## Calculated shear modulus and mean nearest-neighbour distance for crystals of three elements

The table below lists the shear modulus and mean nearest-neighbour distance of 13 crystals of three elements, all calculated with PET-OMAD-S in UPET.

| crystal | structure | shear modulus (GPa) | mean nearest-neighbour distance (Å) |
|---|---|---|---|
| ZrTa4C5 | R-3m | 162.41 | 2.23 |
| ZrHf3C4 | Pm-3m | 152.89 | 2.31 |
| HfVN2 | P-6m2 | 142.33 | 2.12 |
| ZrTi2N3 | Immm | 139.99 | 2.12 |
| Si4GeC3 | P-43m | 104.84 | 1.99 |
| Ge4PbC3 | P3m1 | 56.57 | 1.98 |
| Zr4AlGe | P-6m2 | 55.36 | 2.82 |
| TaNbSe3 | P2_1/m | 43.29 | 2.56 |
| LiMgP | Pnma | 39.52 | 2.56 |
| Cu2AgSn | Pmn2_1 | 32.46 | 2.70 |
| InCuAu2 | P3m1 | 22.12 | 2.71 |
| Cu2Au3Sn | P1 | 18.19 | 2.63 |
| BaPb2As2 | P-3m1 | 10.09 | 2.95 |

The largest mean nearest-neighbour distance in the table belongs to BaPb2As2 (2.95 Å). The smallest belongs to Ge4PbC3 (1.98 Å). Looking down the columns, crystals with a higher shear modulus usually show a smaller mean nearest-neighbour distance. For ZrTa4C5 and Ge4PbC3, the shear modulus is 162.41 GPa and 56.57 GPa, and the mean nearest-neighbour distance is 2.23 Å and 1.98 Å. Here the crystal with the higher shear modulus has the larger mean nearest-neighbour distance, against the tendency. ZrHf3C4 and Si4GeC3 are also an exception. The shear modulus of ZrHf3C4 (152.89 GPa) is higher than that of Si4GeC3 (104.84 GPa), and still the mean nearest-neighbour distance of ZrHf3C4 (2.31 Å) is larger than the 1.99 Å of Si4GeC3.